Calculations with PBE in CP2K give the band gap and effective electron mass listed below for 14 crystals that contain oxygen. The crystal structures had been relaxed with r2SCAN before these calculations. The mean atomic masses are obtained from the formulas, not from the calculations.

```
crystal,band gap (eV),mean atomic mass (u),electron mass (mₑ)
CaCO3 (Pnma),4.79,20,1.38
Zr3HfO8 (Amm2),4.20,48,0.84
Al2O3 (Pna2_1),5.09,20,0.38
BaSr2Sn4PbO12 (I4/mmm),1.16,59,0.19
TiRuO3 (R3c),0.46,39,1.36
BaSrTiPbO6 (Pmm2),1.30,58,0.51
Y2SiGeO7 (Cm),4.57,36,0.48
KLaZr2O6 (P4/mmm),2.96,46,0.52
KNb2CuO6 (R32),0.30,38,0.48
TaNb2BiO10 (Amm2),1.56,53,1.05
ZrSiO4 (Pmma),4.15,31,0.95
K2TeOF4 (Cmcm),4.82,37,1.53
Mg2SiO4 (Pnma),4.87,20,0.41
SiO2 (I4/mmm),5.42,20,0.61
```

The largest band gap in the table belongs to SiO2, at 5.42 eV, and the smallest to KNb2CuO6, at 0.30 eV. On the whole, a larger band gap goes together with a lower mean atomic mass in this table. An exception is found in TaNb2BiO10 and KNb2CuO6: although the band gap of TaNb2BiO10 is larger (1.56 eV against 0.30 eV), its mean atomic mass is higher than that of KNb2CuO6 (53 u against 38 u). For K2TeOF4 and Mg2SiO4, the band gap is nearly equal (4.82 eV and 4.87 eV), while the mean atomic mass differs markedly (37 u and 20 u). The mean band gap is 4.75 eV for the 4 crystals that contain silicon and 2.66 eV for the others.